# Overview of films that contain cobalt with calculated net spin moment per atom and work function

We calculate the net spin moment per atom and work function of 6 films that contain cobalt with rVV10, using VASP, and collect the values in the table below. The crystal structures come from a prior relaxation with PBEsol.

| crystal | crystal structure | film | net moment per atom (μB) | work function (eV) |
|---|---|---|---|---|
| Ca3Co6As4P2(101) | – | 11 Å, P at the surface | 0.06 | 4.7 |
| CoNi2(0001) | P-3m1 | 6.0 Å | 1.06 | 5.1 |
| Co4CuPd(110) | – | 7 Å, Cu at the surface | 1.21 | 4.9 |
| Cr6Co(111) | – | 11 Å, Co at the surface | 0.19 | 4.8 |
| CaCo2As2(101) | – | 11 Å, As at the surface | 0.06 | 4.7 |
| AlCo2Cu2(110) | Imm2 | 4.1 Å | 0.58 | 4.9 |

In general, the net spin moment per atom rises with the work function, although not in every case. Counter to this tendency, the net spin moment per atom of CoNi2(0001) (1.06 μB) is smaller than that of Co4CuPd(110) (1.21 μB), even though the work function of CoNi2(0001) is larger (5.1 eV vs 4.9 eV).